**Calculated density and density of states near the Fermi level for crystals that contain antimony**

For 10 crystals that contain antimony, the density and density of states near the Fermi level given here were computed at the PBE level using CP2K. Of the quantities listed, the mean atomic mass is the one determined by the formula and not by the calculations.

```
crystal     structure  density (g/cm³)  DOS within 0.2 eV of the Fermi level (states/eV per atom)  mean atomic mass (u)
B2SbN            P3m1              5.3                                                      0.240                  39.3
Ca2CuSbO4      P4/mmm              4.8                                                      0.220                  41.2
AlSbP2          P-4m2              3.4                                                      0.342                  52.7
AlGaSbN            Pm              5.1                                                      0.228                  58.1
AlCo2Sb        Pmn2_1              7.7                                                      0.823                  66.7
AlSb        rock salt              5.1                                                      0.588                  74.4
ScAl2Sb3        P-6m2              5.2                                                      0.479                  77.4
GaBSb2            R3m              5.6                                                      0.055                  81.0
SrZrSb2          R-3m              5.7                                                      0.233                 105.6
In3Ag3PbSb         Pm              8.1                                                      0.392                 124.6
```

Crystals with a higher density tend to have a higher mean atomic mass as well, although the trend is not without exceptions. B2SbN and AlGaSbN run counter to this tendency. B2SbN has the higher density of the two, 5.3 g/cm³ against 5.1 g/cm³, but a lower mean atomic mass, 39.3 u against 58.1 u. That AlGaSbN is less dense than B2SbN while having heavier atoms is explained by the room those atoms take up. The volume per atom is 18.932 Å³ for AlGaSbN and 12.388 Å³ for B2SbN, and density is the ratio of mean atomic mass to volume per atom. The density is highest for In3Ag3PbSb and lowest for AlSbP2, with values of 8.1 g/cm³ and 3.4 g/cm³ respectively. For B2SbN the density is 5.3 g/cm³ and the mean atomic mass 39.3 u. For ScAl2Sb3 the values are 5.2 g/cm³ and 77.4 u, so only the mean atomic mass differs appreciably.

The densities obtained with PBE are usually slightly too low, since the calculated volumes are usually slightly larger than measured.